Below are 20 crystals that contain strontium. Their volume per atom, formation energy and density come from PET-OMAD-S calculations carried out in UPET. Only the mean atomic mass is taken from the formula. The other values are calculated.

| crystal | structure | volume per atom (Å³) | mean atomic mass (u) | formation energy (eV/atom) | density (g/cm³) |
|---|---|---|---|---|---|
| SrMg2N2 | P-3m1 | 14.24 | 32.8 | -0.811 | 3.829 |
| SrZn4S5 | R-3m | 17.66 | 50.9 | -0.815 | 4.792 |
| SrCaZn4P4 | C2/m | 19.21 | 51.3 | -0.708 | 4.434 |
| SrCd4S5 | R-3m | 20.94 | 69.8 | -0.851 | 5.530 |
| BaSrSi4 | I-4m2 | 23.41 | 56.2 | -0.399 | 3.987 |
| SrAg2Sn2 | I4/mmm | 24.79 | 108.2 | -0.389 | 7.243 |
| Sr6TeCN2 | P4/mmm | 25.06 | 69.3 | -0.424 | 4.594 |
| Sr3CaS4 | Pm-3m | 25.62 | 53.9 | -2.192 | 3.493 |
| Sr5As3H | P6_3/mcm | 26.51 | 73.8 | -1.084 | 4.621 |
| SrS | rock salt | 26.59 | 59.8 | -2.208 | 3.737 |
| BaSrHg10 | P6/mmm | 26.64 | 185.9 | -0.294 | 11.588 |
| SrPb3Se2S2 | R-3m | 27.47 | 116.4 | -0.913 | 7.037 |
| Sr4Hf4Pb4BiAs | P1 | 28.12 | 155.5 | -0.376 | 9.182 |
| SrSiSb | R3 | 29.20 | 79.2 | -0.378 | 4.502 |
| Sr3Ca3ZnAu2Hg | Amm2 | 29.91 | 104.3 | -0.469 | 5.790 |
| SrPb3 | R-3m | 30.61 | 177.3 | -0.382 | 9.620 |
| Sr5Bi3 | P6_3/mcm | 37.20 | 133.1 | -0.920 | 5.943 |
| Sr6CaLa7 | Pm | 40.89 | 109.9 | 0.135 | 4.461 |
| Sr2IBr3 | P-6m2 | 47.64 | 90.3 | -1.971 | 3.148 |
| K2Ba3Sr3 | R3m | 59.39 | 94.1 | 0.089 | 2.632 |

- Crystals with a higher density mostly have a higher mean atomic mass as well.
- SrZn4S5 and K2Ba3Sr3 go against this tendency: SrZn4S5 has the higher density (4.792 g/cm³ against 2.632 g/cm³), yet its mean atomic mass, 50.9 u, is lower than that of K2Ba3Sr3, 94.1 u.
- More room per atom makes K2Ba3Sr3 less dense than SrZn4S5. The volume per atom is 59.39 Å³ for K2Ba3Sr3 and 17.66 Å³ for SrZn4S5, and this more than offsets the higher mean atomic mass of K2Ba3Sr3.